### Scandium-doped crystals that contain tin: calculated change in volume per atom and distance to the site's neighbours

Below, 6 scandium-doped crystals that contain tin are listed together with their change in volume per atom and distance to the site's neighbours, which were obtained from r2SCAN calculations in the unnamed code.

```
crystal     crystal structure                      defect  change in volume (%)  mean distance to neighbours (Å)
ThSnI6                  P-31c  Sc-doped, cell of 32 atoms                -3.843                             2.90
Au5Sn                     R32  Sc-doped, cell of 24 atoms                -0.696                             2.91
Cs2SnCl6                Fm-3m  Sc-doped, cell of 36 atoms                -0.508                             2.48
Cu2ZnSnSe4                I-4  Sc-doped, cell of 40 atoms                -0.242                             2.57
Cu2ZnSnS4                 I-4  Sc-doped, cell of 32 atoms                -0.181                             2.45
AuSn                NiAs type  Sc-doped, cell of 32 atoms                 0.834                             2.93
```

The values show no evident connection between the change in volume per atom and the distance to the site's neighbours. Of all entries, Sc-doped AuSn has the largest change in volume per atom, at 0.834 %, while Sc-doped ThSnI6 has the smallest, at -3.843 %.